**Computed effective electron mass, volume per atom, density and formation energy of crystals that contain germanium**

We report the effective electron mass, volume per atom, density and formation energy of 9 crystals that contain germanium. All values were obtained from PBE calculations performed with the unnamed plane-wave code.

<table>
<tr><th>crystal</th><th>structure</th><th>electron mass (mₑ)</th><th>volume per atom (Å³)</th><th>density (g/cm³)</th><th>formation energy (eV/atom)</th></tr>
<tr><td>Si2GePb3C6</td><td>P31m</td><td>0.10</td><td>14.695</td><td>7.745</td><td>0.90</td></tr>
<tr><td>Si3GeSn2C4</td><td>P1</td><td>0.28</td><td>14.361</td><td>5.115</td><td>0.35</td></tr>
<tr><td>Ge3Sn3N8</td><td>Cc</td><td>0.16</td><td>14.886</td><td>5.467</td><td>0.20</td></tr>
<tr><td>Si14Ge4SnC</td><td>P1</td><td>0.29</td><td>20.329</td><td>3.326</td><td>0.10</td></tr>
<tr><td>Si3Ge3N8</td><td>Cc</td><td>0.37</td><td>11.709</td><td>4.196</td><td>-0.52</td></tr>
<tr><td>Na4SiGeS5O</td><td>Cm</td><td>0.52</td><td>23.252</td><td>2.196</td><td>-1.12</td></tr>
<tr><td>SiGe2Sn3O12</td><td>P2</td><td>0.45</td><td>16.155</td><td>4.120</td><td>-1.64</td></tr>
<tr><td>In2SiGeO7</td><td>Cm</td><td>0.29</td><td>12.907</td><td>5.174</td><td>-1.90</td></tr>
<tr><td>HfGe2SnO8</td><td>Cm</td><td>0.34</td><td>12.540</td><td>6.295</td><td>-1.99</td></tr>
</table>

Among the crystals considered, Si2GePb3C6 has the highest density (7.745 g/cm³), while Na4SiGeS5O has the lowest (2.196 g/cm³). A higher density is, for the most part, accompanied by a smaller effective electron mass. A counterexample is given by HfGe2SnO8 and Si3GeSn2C4. With a density of 6.295 g/cm³, HfGe2SnO8 exceeds Si3GeSn2C4 (5.115 g/cm³) in this respect, but its effective electron mass, 0.34 mₑ, is larger than the 0.28 mₑ found for Si3GeSn2C4. A comparable exception arises for Si3Ge3N8 and Si14Ge4SnC. The higher density belongs to Si3Ge3N8 (4.196 g/cm³, compared with 3.326 g/cm³ for Si14Ge4SnC), but the effective electron mass of Si3Ge3N8, 0.37 mₑ, is larger than that of Si14Ge4SnC, 0.29 mₑ.